Change in volume per atom and distance to the site's neighbours of point defects in crystals that contain molybdenum

Using UPET and PET-OMat-S+D3(BJ), we calculated the change in volume per atom and distance to the site's neighbours of 13 point defects in crystals that contain molybdenum, and the table that follows lists them for each crystal.

```
crystal     crystal structure                                               defect  change in volume (%)  mean distance to neighbours (Å)
MoTeS                      Cm                           Sc-doped, cell of 27 atoms                 0.778                            2.750
MoTe4Br                   P-1                           Bi-doped, cell of 24 atoms                 1.101                            2.960
W2Mo2TeS7                P3m1                           Sb-doped, cell of 36 atoms                 2.359                            2.603
WMoS4                   P-6m2  11.1% Sb, +2.25% biaxial strain in the (0001) plane                -0.024                            2.570
Mo4TeSe5S2               P3m1                                             6.67% Cl                 0.071                            2.507
WMoSe3S                    Cm                            P-doped, cell of 24 atoms                -0.313                            2.450
WMoSe4                  P-6m2                           Re-doped, cell of 24 atoms                -0.113                            2.519
CaMoO4                 I4_1/a                           Ta-doped, cell of 48 atoms                 0.047                            1.876
Mo2Se3S                  P3m1                            W-doped, cell of 24 atoms                 0.101                            2.523
W2Mo2Se3S5               P3m1                                              11.1% I                 0.844                            2.742
Mo2SeS3                P2_1/m                           Te-doped, cell of 24 atoms                 1.915                            2.700
WMoTeS3                  P3m1                           In-doped, cell of 24 atoms                 2.530                            2.559
W2Mo2Se7S                  Cm                                                25% V                -0.660                            2.478
```

There is a general tendency in the table for the distance to the site's neighbours to increase as the change in volume per atom increases. Not every pair follows the trend. Compare In-doped WMoTeS3 and Sc-doped MoTeS: the change in volume per atom is 2.530 % for In-doped WMoTeS3 and 0.778 % for Sc-doped MoTeS, while the distance to the site's neighbours is 2.559 Å and 2.750 Å, so here the distance to the site's neighbours is smaller for the crystal whose change in volume per atom is larger.